**Crystals that contain fluorine: Young's modulus and longitudinal speed of sound**

Each row gives Young's modulus and longitudinal speed of sound for one of 9 crystals that contain fluorine. The values come from PBEsol calculations in VASP.

```
crystal  structure  Young's modulus (GPa)  longitudinal speed of sound (km/s)
K2SnF6       Fm-3m                     18                                 2.8
Cs4H3F       Pm-3m                     21                                 2.5
Cs3NaF4      Pm-3m                     32                                 3.2
CsRb3F4      Pm-3m                     35                                 3.3
SrPb3F8      Pm-3m                     71                                 4.0
CaPb3F8      Pm-3m                     74                                 4.1
IrF3          R-3c                     76                                 3.5
ScCN2F        Cmcm                    112                                 6.3
Li3HF2        C2/c                    115                                 7.8
```

The longitudinal speed of sound and the Young's modulus tend to increase together in this table. An exception: K2SnF6 has a higher longitudinal speed of sound than Cs4H3F (2.8 km/s against 2.5 km/s), yet its Young's modulus of 18 GPa is lower than the 21 GPa of Cs4H3F.